## The band gaps of crystals of space group C2/m that contain chlorine

The following table gives calculated band gaps for 6 crystals of space group C2/m that contain chlorine. The calculations used PBEsol as implemented in FLEUR MaX-R8.1. A relaxation with PBE+D3(BJ) preceded these calculations and supplied the crystal structures. The mean atomic mass is determined by the formula and is independent of the calculations.

| crystal | band gap (eV) | mean atomic mass (u) |
|---|---|---|
| CaMgCl4 | 4.9 | 34 |
| AlAuCl4 | 1.4 | 61 |
| AlCl3 | 5.0 | 33 |
| InAuCl4 | 0.8 | 76 |
| ZnCdCl4 | 3.5 | 53 |
| NaBiCl4 | 2.6 | 62 |

AlCl3 shows the largest band gap in the table (5.0 eV), while InAuCl4 shows the smallest band gap (0.8 eV). On the whole, the mean atomic mass falls as the band gap rises, though the trend admits exceptions. One departure from the trend concerns NaBiCl4 and AlAuCl4. The band gap is 2.6 eV for NaBiCl4 and 1.4 eV for AlAuCl4, while the mean atomic mass is 62 u and 61 u respectively, so the mean atomic mass of NaBiCl4 is higher. As is common for PBEsol, the calculated band gaps tend to fall below the measured ones.